## Table of formation energies for crystals that contain platinum

This exercise uses calculated data for 18 crystals that contain platinum. The table gives formation energies, obtained with r2SCAN in GPAW. Note on the mass column: it comes from the formula alone, not from the calculations.

| crystal | mean atomic mass (u) | formation energy (eV/atom) |
|---|---|---|
| Al7NiPt2Ru4 (P4mm) | 74.4 | −0.84 |
| PtWMoSi3 (Amm2) | 93.2 | −0.04 |
| NiPt3Si4 (Cm) | 94.5 | −0.62 |
| Al6CoPtIr4 (P4/mmm) | 98.7 | −0.94 |
| ZnPtGe2 (P-3m1) | 101.4 | −0.18 |
| CsRbPt3S4 (Cmcm) | 103.5 | −0.89 |
| Nb2NiPt (Pmm2) | 109.9 | −0.37 |
| MnFe2PdPt2 (P4/mmm) | 110.5 | −0.34 |
| PtSi (wurtzite) | 111.6 | −0.40 |
| PtS (wurtzite) | 113.6 | −0.06 |
| Nb3Pt2Mo3 (R32) | 119.6 | −0.29 |
| CuPt (P3m1) | 129.3 | −0.12 |
| PtIrGe2 (Pmn2_1) | 133.1 | −0.47 |
| AgPt (R-3m) | 151.5 | −0.08 |
| PtTe (NiAs type) | 161.3 | −0.21 |
| La2Hg3Pt3 (Amm2) | 183.1 | −0.72 |
| HfPt2 (I4/mmm) | 189.6 | −1.11 |
| PtBi2 (P31m) | 204.3 | −0.22 |

Look at the column for the formation energy. Its largest entry, −0.04 eV/atom, is that of PtWMoSi3. Its smallest entry, −1.11 eV/atom, is that of HfPt2. Sorting by the mean atomic mass does not put the formation energy in any clear order. The two quantities appear unrelated here. The mean atomic mass hardly separates PtWMoSi3 from NiPt3Si4: 93.2 u against 94.5 u. The formation energy separates them clearly: −0.04 eV/atom against −0.62 eV/atom.